Here are 14 antimony vacancies with their maximum shift of a host atom, outward shift of the neighbours and density of states near the Fermi level. These values come from r2SCAN calculations run in VASP.

<table>
<tr><th>crystal</th><th>crystal structure</th><th>defect</th><th>max. shift of a host atom (Å)</th><th>mean outward shift of neighbours (Å)</th><th>DOS within 0.4 eV of the Fermi level (states/eV per atom)</th></tr>
<tr><td>AlGa2Sb2P</td><td>P3m1</td><td>Sb vacancy (next to 3 Al and 1 Ga), cell of 23 atoms</td><td>0.404</td><td>−0.21</td><td>0.12</td></tr>
<tr><td>LaSb</td><td>rock salt</td><td>Sb vacancy, cell of 31 atoms</td><td>0.069</td><td>0.07</td><td>0.29</td></tr>
<tr><td>GaBSb2</td><td>R3m</td><td>Sb vacancy (next to 3 B and 1 Ga), cell of 27 atoms</td><td>2.909</td><td>−0.83</td><td>0.16</td></tr>
<tr><td>Zr2CuSb3</td><td>P-4m2</td><td>Sb vacancy (8-fold site), cell of 23 atoms</td><td>0.105</td><td>0.02</td><td>0.56</td></tr>
<tr><td>Nb3Sb</td><td>Pm-3n</td><td>Sb vacancy, cell of 31 atoms</td><td>0.023</td><td>−0.02</td><td>0.88</td></tr>
<tr><td>ThSbTe</td><td>P4/nmm</td><td>Sb vacancy, cell of 23 atoms</td><td>0.223</td><td>−0.09</td><td>0.45</td></tr>
<tr><td>PdSbSe</td><td>P2_13</td><td>Sb vacancy, cell of 23 atoms</td><td>0.071</td><td>0.04</td><td>0.45</td></tr>
<tr><td>SbTe2I</td><td>Pmma</td><td>Sb vacancy, cell of 31 atoms</td><td>0.467</td><td>−0.27</td><td>0.41</td></tr>
<tr><td>SbAs</td><td>R3m</td><td>Sb vacancy, cell of 31 atoms</td><td>0.142</td><td>−0.01</td><td>0.27</td></tr>
<tr><td>AlInSbN</td><td>R3m</td><td>Sb vacancy, cell of 27 atoms</td><td>0.529</td><td>−0.45</td><td>0.18</td></tr>
<tr><td>ThSbSe</td><td>P4/nmm</td><td>Sb vacancy, cell of 23 atoms</td><td>0.204</td><td>−0.08</td><td>0.49</td></tr>
<tr><td>TiSb2</td><td>I4/mcm</td><td>Sb vacancy, cell of 23 atoms</td><td>0.134</td><td>0.07</td><td>0.53</td></tr>
<tr><td>Mg3Sb2P4</td><td>P-43m</td><td>Sb vacancy (site 1 of 2), cell of 35 atoms</td><td>0.159</td><td>0.01</td><td>0.20</td></tr>
<tr><td>GaSb</td><td>I-4m2</td><td>Sb vacancy, cell of 31 atoms</td><td>0.207</td><td>−0.06</td><td>0.39</td></tr>
</table>

The maximum shift of a host atom ranges from 0.023 Å for the Sb vacancy in Nb3Sb up to 2.909 Å for the Sb vacancy in GaBSb2. As a rough rule, crystals with a larger outward shift of the neighbours here tend to have a smaller maximum shift of a host atom, though not in every case. Compare the Sb vacancy in TiSb2 with the Sb vacancy in Nb3Sb. Although the Sb vacancy in TiSb2 has the larger outward shift of the neighbours, 0.07 Å against −0.02 Å, its maximum shift of a host atom of 0.134 Å is larger than that of the Sb vacancy in Nb3Sb, 0.023 Å. The mean maximum shift of a host atom is 1.173 Å for the 3 crystals that contain gallium and 0.193 Å for all the others.